### Formation energy and mean nearest-neighbour distance across crystals that contain lithium

The table below lists 18 crystals that contain lithium with their formation energy and mean nearest-neighbour distance, all calculated with PBE in SIESTA 5.4.2.

```
crystal               formation energy (eV/atom)  mean nearest-neighbour distance (Å)
BaCaLiMgZn2 (Pm)                           -0.11                               3.0367
LiLa5Si4 (Amm2)                            -0.52                               2.8113
Li4TiS4 (I-42m)                            -1.39                               2.3787
Li2TaNbO6 (C2)                             -2.63                               1.9911
LiNbO3 (Cmcm)                              -2.51                               1.9187
NaLi2Si (I4/mmm)                           -0.09                               2.8297
LiAlCl4 (P-42c)                            -1.74                               2.2325
Li3NbS4 (P-43m)                            -1.27                               2.3787
Li6Zn2Ir6GeSn (Fmm2)                       -0.22                               2.5993
BaNaLi4Si2 (Pmm2)                          -0.19                               2.8182
Na8Li3InPb4 (P-6m2)                        -0.14                               3.1631
LiAuSn (P6_3/mmc)                          -0.39                               2.8562
Li2Ge2O5 (Ccc2)                            -1.83                               1.8152
Li7Sn2 (Cmmm)                              -0.38                               2.7571
BaLi10La (Pmmm)                             0.09                               2.9495
Li3PSe2S2 (Fmm2)                           -0.90                               2.2801
Li3Au (Fm-3m)                              -0.40                               2.7134
LiFeCl4 (Cmmm)                             -1.21                               2.4087
```

There is a general tendency for the formation energy to be higher in crystals whose mean nearest-neighbour distance is larger. An exception appears with LiLa5Si4 and Li6Zn2Ir6GeSn. The formation energy of LiLa5Si4 is lower (-0.52 eV/atom, against -0.22 eV/atom for Li6Zn2Ir6GeSn), even though LiLa5Si4 has the larger mean nearest-neighbour distance (2.8113 Å, against 2.5993 Å). Among these crystals, Na8Li3InPb4 has the largest mean nearest-neighbour distance, at 3.1631 Å, and Li2Ge2O5 the smallest mean nearest-neighbour distance, at 1.8152 Å. These calculations are silent on whether the crystals can be made in practice. Several of them may exist only on paper.